## Calculated minimum optical phonon frequency and bulk modulus for a set of crystals of space group Imm2

The table below gives the minimum optical phonon frequency and bulk modulus of 17 crystals of space group Imm2, all calculated with PET-MAD-S 1.6 in UPET.

| crystal | min. optical phonon at Γ (cm⁻¹) | bulk modulus (GPa) |
|---|---|---|
| HfTi4CN4 | 132.87 | 246.5 |
| Zr3Sn3N8 | 89.13 | 199.8 |
| ZrSi4C5 | 146.92 | 192.9 |
| YScInN3 | 127.86 | 182.0 |
| HfTiW2Mo2 | 129.61 | 176.1 |
| NbVP2 | 196.46 | 173.2 |
| TiTaS2 | 135.70 | 156.6 |
| Be4CdSe4S | 65.63 | 73.6 |
| AlGa2AsP2 | 89.22 | 73.5 |
| Al5SbP4 | 73.73 | 71.6 |
| AlGaInAs3 | 62.59 | 63.0 |
| Al2GaSb2As | 67.32 | 55.0 |
| Al6InSb5As2 | 37.93 | 53.7 |
| Ga2InSb2As | 50.14 | 50.5 |
| GaIn4Sb3As2 | 40.62 | 48.2 |
| WSnTe2S2 | 38.84 | 30.1 |
| PdPtBr8 | 22.49 | 27.0 |

In most cases, the crystal with the higher bulk modulus also has the higher minimum optical phonon frequency. An exception is Zr3Sn3N8: its bulk modulus is higher than that of TiTaS2 (199.8 GPa against 156.6 GPa), yet its minimum optical phonon frequency is lower (89.13 cm⁻¹ against 135.70 cm⁻¹). The minimum optical phonon frequency ranges from 22.49 cm⁻¹ for PdPtBr8 to 196.46 cm⁻¹ for NbVP2. The 3 crystals that contain titanium have a mean minimum optical phonon frequency of 132.73 cm⁻¹. For the others the mean is 79.21 cm⁻¹.